**Results for crystals of space group R-3c: band gap and lattice parameter c**

The table below lists the band gap and lattice parameter c of 6 crystals of space group R-3c, calculated with PBEsol in CP2K 2026.2.

\begin{tabular}{lrr}
\hline
crystal & band gap (eV) & c (Å) \\
\hline
TiBiO3 & 0.0 & 12.82 \\
Rh2S3 & 0.5 & 15.66 \\
LuScSe3 & 0.8 & 17.86 \\
LuScS3 & 1.4 & 17.07 \\
LuScO3 & 2.9 & 14.42 \\
GaF3 & 4.7 & 13.21 \\
\hline
\end{tabular}

Of all crystals in the table, GaF3 has the largest band gap (4.7 eV), and TiBiO3 has the smallest band gap (0.0 eV). For these crystals, knowing the band gap tells you little about the lattice parameter c. The series LuScO3 2.9 eV, LuScS3 1.4 eV, LuScSe3 0.8 eV replaces one element by the next one down its group, and each replacement lowers the band gap.